We tabulate the ionisation energy and electron affinity for 11 films that contain tin. Every entry was calculated. The method is PBE, and the program is Quantum ESPRESSO 7.5.

\begin{tabular}{lrrrr}
\hline
crystal & crystal structure & film & ionisation energy (eV) & electron affinity (eV) \\
\hline
TiSnS4(110) & Imma & 10.2 Å & 6.27 & 5.418 \\
SiGeSn2(11-20) & R3m & 6.5 Å, H-capped & 4.70 & 3.636 \\
SnS(010) & Pnma & 4.0 Å & 5.08 & 3.816 \\
Cs2SnCl6(111) & Fm-3m & 12.4 Å & 6.85 & 4.108 \\
GeSn(11-20) & R-3m & 8.8 Å, H-capped & 4.53 & 4.278 \\
Si3Sn(11-20) & R3m & 4.1 Å, H-capped & 5.10 & 3.074 \\
GeSnH(0001) & – & 7 Å, H-capped, H at the surface & 4.66 & 4.625 \\
SiSn(0001) & P-6m2 & 21.1 Å, H-capped & 4.38 & 4.240 \\
Sn5Se3S2(11-20) & R-3m & 6.3 Å & 4.49 & 4.085 \\
HgSnPN(11-20) & P3m1 & 7.9 Å & 5.18 & 4.542 \\
GeSnSe2(110) & Cmc2\_1 & 4.2 Å & 5.40 & 4.182 \\
\hline
\end{tabular}

In this table, the ionisation energy and the electron affinity show no clear relation. Si3Sn(11-20) and HgSnPN(11-20) have nearly the same ionisation energy, 5.10 eV and 5.18 eV. Their electron affinity differs clearly, 3.074 eV against 4.542 eV. TiSnS4(110) has the largest electron affinity in the table, at 5.418 eV. Si3Sn(11-20) has the smallest, at 3.074 eV. Among the crystals here, 3 contain silicon. For these, the electron affinity averages 3.650 eV. For all others it averages 4.382 eV.